Calculated maximum shift of a host atom and defect formation energy of aluminium interstitials

For each of 9 aluminium interstitials, the table gives the maximum shift of a host atom and defect formation energy as calculated with MACE-MPA-0+D3(BJ) in MACE.

| crystal | crystal structure | defect | max. shift of a host atom (Å) | defect formation energy (eV) |
|---|---|---|---|---|
| AlAuC2N4 | C2/m | Al interstitial, cell of 25 atoms | 0.344 | 0.31 |
| AlAs | zinc blende | Al interstitial, cell of 33 atoms | 0.192 | 1.82 |
| Al4Se3S | P3m1 | Al interstitial, cell of 33 atoms | 1.507 | 1.52 |
| AlGa2P3 | C2/m | Al interstitial, cell of 25 atoms | 2.426 | 1.25 |
| GaAlAs2 | P-4m2 | Al interstitial, cell of 33 atoms | 2.386 | 1.66 |
| Al5SbAs3P | Cm | Al interstitial, cell of 31 atoms | 0.192 | 1.65 |
| Al5InSb6 | C222 | Al interstitial, cell of 25 atoms | 2.553 | 1.48 |
| Al3Ga3SbAs5 | P3m1 | Al interstitial, cell of 37 atoms | 0.126 | 1.68 |
| AlInAs2 | P-4m2 | Al interstitial, +2.4% biaxial strain in the (001) plane, cell of 33 atoms | 0.127 | 1.81 |

The largest maximum shift of a host atom in the table belongs to the Al interstitial in Al5InSb6, at 2.553 Å, and the smallest to the Al interstitial in Al3Ga3SbAs5, at 0.126 Å. Crystals with a higher defect formation energy tend to have a smaller maximum shift of a host atom. The tendency does not hold for the Al interstitial in AlAs and the Al interstitial in Al3Ga3SbAs5. Here the crystal with the higher defect formation energy, the Al interstitial in AlAs (1.82 eV against 1.68 eV), has the larger maximum shift of a host atom (0.192 Å against 0.126 Å). A nearly identical defect formation energy need not mean a similar maximum shift of a host atom, as the Al interstitial in GaAlAs2 (1.66 eV, 2.386 Å) and the Al interstitial in Al5SbAs3P (1.65 eV, 0.192 Å) show.